Calculations with PBEsol in GPAW 26.7.0 supply the formation energies of 14 crystals of space group P-6m2, and the table collects the results. The column for mean atomic mass stands apart from the rest, because it is determined by the formula rather than obtained from the calculations.

```
crystal      mean atomic mass (u)  formation energy (eV/atom)
Mg14AlSb                     30.6                     -0.0274
Y2MgC2                       45.2                      0.2000
NbCrAlC                      46.0                     -0.3538
Al2Ni7Si2                    47.4                     -0.5144
ZrNi6Si3Ge3                  57.3                     -0.5309
Mn3Fe3Ge2                    59.7                     -0.1005
Mn6CoMo                      60.6                      0.0691
Mn2SiSn                      64.2                     -0.0845
TaVBe2Ga2                    64.9                     -0.1202
Y2AgAuO4                     68.3                     -2.2892
Zr2V                         77.8                      0.2462
Fe2AsI                       78.4                      0.1636
CdPb4S5                     110.2                     -0.4259
ZrHf9                       169.8                      0.0004
```

Zr2V stands out with a formation energy of 0.2462 eV/atom, the highest in the table, while the formation energy of Y2AgAuO4, at -2.2892 eV/atom, is the lowest. The mean atomic mass does not appear to follow the formation energy in any clear way for these crystals.